## Results for crystals of space group P2/m that contain nitrogen, band gaps

With LDA in FLEUR, the band gaps were calculated for 13 crystals of space group P2/m that contain nitrogen. The results are listed in the table. For the structures, an earlier relaxation with r2SCAN was used. The mean atomic mass was not calculated here. It is given by the chemical formula alone.

| crystal | mean atomic mass (u) | band gap (eV) |
|---|---|---|
| Hf2CN | 96 | 0.00 |
| ZrHfRu2N4 | 66 | 0.22 |
| ZrWMo2N4 | 65 | 0.00 |
| VWCN | 65 | 0.00 |
| ZrHfTiRuN4 | 59 | 0.00 |
| ZrHfTi2N4 | 53 | 0.00 |
| SrZn2N2 | 49 | 0.00 |
| ScInN2 | 47 | 1.45 |
| Y3Sc2InN6 | 46 | 0.47 |
| InAlN2 | 42 | 1.56 |
| Y3Sc2AlN6 | 39 | 0.16 |
| Sc2AlInN4 | 36 | 1.30 |
| Sc2AlGaN4 | 30 | 0.97 |

- Crystals with a higher mean atomic mass mostly have a smaller band gap. This is a tendency, not a strict rule.
- ZrHfRu2N4 is an exception. Its mean atomic mass is higher than that of SrZn2N2 (66 u against 49 u). Yet its band gap, 0.22 eV, is larger than that of SrZn2N2, 0.00 eV.
- A further exception is given by ScInN2 and Y3Sc2AlN6. The mean atomic mass of ScInN2 is higher, 47 u compared with 39 u. Its band gap, however, is larger: 1.45 eV for ScInN2, 0.16 eV for Y3Sc2AlN6.
- A mean band gap of 1.20 eV is obtained for the 4 crystals that contain indium. The remaining crystals give 0.15 eV.

It is known that LDA usually gives band gaps smaller than those measured.